Films with (110) faces and their maximum atomic spin moment and surface energy

Here we look at 11 films with (110) faces. For each one, PBEsol calculations in VASP gave the maximum atomic spin moment and surface energy shown in the table.

```
crystal,crystal structure,film,max. spin moment of an atom (μB),surface energy (J/m²)
CoNiSi2(110),Pmm2,4.3 Å,0.0,1.536
InCo(110),CsCl type,17.4 Å,0.3,1.347
Al2CoAg(110),P4/mmm,6.1 Å,0.4,1.664
TiCo(110),CsCl type,16.6 Å,0.7,1.969
V2MnCo(110),P4/mmm,6.1 Å,0.7,2.773
MgVO3(110),Cmcm,4.7 Å,0.8,1.202
VFe(110),CsCl type,12.0 Å,0.9,2.640
FeNiB2(110),Amm2,4.1 Å,1.0,2.315
AlFeCo2(110),Heusler,4.0 Å,2.6,2.550
Fe5Co2Ni3(110),P2/m,6.4 Å,2.9,2.818
EuO(110),rock salt,7.0 Å,6.6,1.166
```

The maximum atomic spin moment does not follow the surface energy in any clear way here. Start with the extremes: the maximum atomic spin moment is largest for EuO(110), at 6.6 μB, and smallest for CoNiSi2(110), at 0.0 μB.